For 7 crystals of four elements, formation energy and maximum atomic spin moment were calculated with PBE+U using VASP. The results are given below.

| crystal | structure | formation energy (eV/atom) | max. spin moment of an atom (μB) |
|---|---|---|---|
| K2Na4Ni2O5 | P4_2/mnm | −1.343 | 1.58 |
| K2Zn2Ni4O7 | P4_2/mnm | −1.343 | 1.77 |
| CsRb3Co2O4 | P-1 | −1.403 | 2.50 |
| Rb2MnGe2O6 | C222_1 | −2.149 | 4.57 |
| RbNbCr3O9 | Pmn2_1 | −2.281 | 2.44 |
| La3Co2PbO8 | Amm2 | −2.657 | 2.54 |
| Ba4TaCoO8 | Cmmm | −2.953 | 3.06 |

CsRb3Co2O4 and La3Co2PbO8 have nearly the same maximum atomic spin moment (2.50 μB and 2.54 μB) but clearly different formation energies (−1.403 eV/atom and −2.657 eV/atom). On the whole, formation energy decreases as maximum atomic spin moment increases. Entries with a larger maximum atomic spin moment mostly show a lower formation energy. Compare Rb2MnGe2O6 (maximum atomic spin moment 4.57 μB, formation energy −2.149 eV/atom) with La3Co2PbO8 (maximum atomic spin moment 2.54 μB, formation energy −2.657 eV/atom). Here the crystal with the larger maximum atomic spin moment has the higher formation energy.